Below are the mean nearest-neighbour distance, effective hole mass and band gap for 6 crystals of space group Cm that contain phosphorus. I obtained every value from PBEsol calculations run in the unnamed code.

```
crystal      mean nearest-neighbour distance (Å)  hole mass (mₑ)  band gap (eV)
Al6SbAs4P                                   2.44            0.28            1.4
GaInP2                                      2.33            0.18            0.5
GaIn3P4                                     2.45            0.13            0.7
Al5In3P8                                    2.39            0.29            1.4
AlGa3SbAs2P                                 2.43            0.11            0.4
B4SbAsP2                                    2.00            0.26            0.5
```

I split the table: the mean band gap is 0.5 eV for the 3 crystals that contain gallium and 1.1 eV for the remaining ones. As far as I can see, the effective hole mass tends to follow the band gap: where the band gap is larger, the effective hole mass is usually larger too. I note an exception in GaIn3P4 compared with B4SbAsP2: its band gap is larger (0.7 eV versus 0.5 eV), while its effective hole mass is smaller (0.13 mₑ versus 0.26 mₑ).